Here 12 crystals that contain sulfur are listed with band gaps. These values were calculated in the unnamed plane-wave code with DD-r2SCANH. The crystal structures had been relaxed beforehand with r2SCAN+D3(BJ). Unlike the other columns, the mean atomic mass follows directly from the formula.

| crystal | structure | mean atomic mass (u) | band gap (eV) |
|---|---|---|---|
| MoSeS | P-3m1 | 69 | 0.94 |
| H9C12S2NO | P2_1/c | 10 | 4.63 |
| H10C14SNO | P2_1/c | 9 | 2.57 |
| SiS2 | Ibam | 31 | 4.82 |
| ZrTiSe3S3 | Pm | 59 | 1.30 |
| ZrTiS6 | Pm | 41 | 1.60 |
| HfTiS6 | Pm | 52 | 1.59 |
| GaInS3 | Cmc2_1 | 56 | 3.28 |
| H2C7S6 | P-1 | 19 | 2.67 |
| SiTeS | Ima2 | 63 | 2.35 |
| MoSeS | P-6m2 | 69 | 0.96 |
| MoS2 | P6_3/mmc | 53 | 1.40 |

Of the crystals in the table, SiS2 has the largest band gap, at 4.82 eV. The smallest band gap belongs to MoSeS (P-3m1), at 0.94 eV. Where the band gap is larger, the mean atomic mass is usually lower. The tendency fails for SiS2 and H10C14SNO. The band gap is 4.82 eV for SiS2 and 2.57 eV for H10C14SNO. The mean atomic mass is 31 u for SiS2 and 9 u for H10C14SNO, so that of SiS2 is higher. The mean band gap is 1.07 eV for crystals that contain selenium. There are 3 of them. The remaining crystals average 2.77 eV.